## Calculated volume per atom, shear modulus and Debye temperature for crystals that contain carbon

Below are the volume per atom, shear modulus and Debye temperature of 15 crystals that contain carbon. All values come from MACE-MPA-0 calculations run in MACE 0.3.16.

```
crystal	structure	volume per atom (Å³)	shear modulus (GPa)	elastic Debye temperature (K)
Ti4C3N	Pm-3m	10.017	210	988.1
Ti4TaC5	I4/mmm	10.383	214	838.8
ZrVCN	P4/mmm	10.839	147	715.4
Nb2VCN2	P-3m1	10.320	133	645.4
TiNbAlC	P-6m2	14.356	92	570.4
Hf2NbAl3C6	C2	11.318	101	547.2
WSiC2	R3m	11.499	87	470.6
Ta3Nb4VC5N3	Cm	11.207	90	452.5
Si9SnC2	P3	17.547	35	426.5
HfVWC2	R3m	12.036	98	415.3
Ta3Nb3C5N	Pm	12.049	78	401.7
NbGaC2	R3m	13.531	35	348.7
TaNbSiC	R3m	14.266	52	331.5
La3InC	Pm-3m	27.716	29	230.7
In4C3	R-3m	17.337	21	227.2
```

The shear modulus mostly increases along with the Debye temperature, with some exceptions. The tendency does not hold for WSiC2 and HfVWC2. Although WSiC2 has a higher Debye temperature (470.6 K against 415.3 K), its shear modulus is lower (87 GPa against 98 GPa). Crystals that contain titanium, 3 in total, average 799.1 K in Debye temperature, compared with 434.4 K for the remaining ones.